Calculation setup: PBEsol0, code VASP 6.6.1. The table gives minimum direct gaps for 8 crystals of three elements. Before these calculations, all crystal structures were relaxed with PBE. Mean atomic mass comes from the formula alone, not from the calculations.

| crystal | structure | minimum direct gap (eV) | mean atomic mass (u) |
|---|---|---|---|
| AlGa2N3 | I-4m2 | 4.2 | 35 |
| TiPb3F10 | Pmmm | 4.0 | 61 |
| Rb4SnS4 | P-43m | 3.7 | 65 |
| AlCuO2 | R-3m | 4.8 | 31 |
| NaAuCl2 | P3m1 | 2.2 | 73 |
| Sc2I3Br3 | P-6 | 3.2 | 89 |
| BaTiO3 | C222_1 | 4.3 | 47 |
| TiSiO4 | P2 | 6.3 | 23 |

Sorting by minimum direct gap roughly reverses the order by mean atomic mass, with a larger minimum direct gap usually meaning a lower mean atomic mass. Sc2I3Br3 and NaAuCl2 do not fit the tendency. The minimum direct gap of Sc2I3Br3 is larger (3.2 eV against 2.2 eV), while its mean atomic mass is higher (89 u against 73 u).